Distance to the site's neighbours and change in volume per atom across a set of point defects in crystals that contain phosphorus

For 14 point defects in crystals that contain phosphorus, the table gives the distance to the site's neighbours and change in volume per atom obtained from PET-OMat-S calculations in UPET 0.3.1.

| crystal | crystal structure | defect | mean distance to neighbours (Å) | change in volume (%) |
|---|---|---|---|---|
| Al3As2P | Imm2 | Te-doped, cell of 30 atoms | 2.70 | 2.36 |
| AlIn2AsP2 | P3m1 | Mg-doped, cell of 24 atoms | 2.57 | 1.24 |
| In3AsPN | P3m1 | Si-doped, cell of 54 atoms | 2.56 | -0.28 |
| Al5SbAs2P2 | R3m | Ge-doped, cell of 30 atoms | 2.51 | 0.69 |
| AlGaPN | R3m | Se-doped, cell of 28 atoms | 2.43 | 1.22 |
| Al7InAs2P6 | C2 | Ge-doped, cell of 32 atoms | 2.42 | -0.04 |
| Al4AsP3 | Pm | 25% Zn | 2.42 | -0.52 |
| Al3Ga3AsP5 | Pmm2 | Si-doped, cell of 24 atoms | 2.41 | 1.08 |
| Cu4SnP10 | R3m | 5% Ge | 2.35 | 0.97 |
| Al2GaInP4 | Cm | 12.5% Si | 2.31 | -0.70 |
| LaFe4P12 | Im-3 | 12.5% Mn | 2.30 | 0.76 |
| In4AsP3 | Pm | N-doped, cell of 32 atoms | 2.26 | -2.95 |
| Ga3In3As5P | P3m1 | 6.67% C | 2.17 | -3.27 |
| TiZn3AgP4 | P-43m | C-doped, cell of 36 atoms | 2.12 | -2.43 |

The distance to the site's neighbours ranges from 2.12 Å for C-doped TiZn3AgP4 to 2.70 Å for Te-doped Al3As2P. Where the distance to the site's neighbours is larger, the change in volume per atom is usually larger too. Compare Si-doped In3AsPN and Si-doped Al3Ga3AsP5. Although the distance to the site's neighbours of Si-doped In3AsPN is larger (2.56 Å against 2.41 Å), its change in volume per atom (-0.28 %) is smaller than the 1.08 % of Si-doped Al3Ga3AsP5.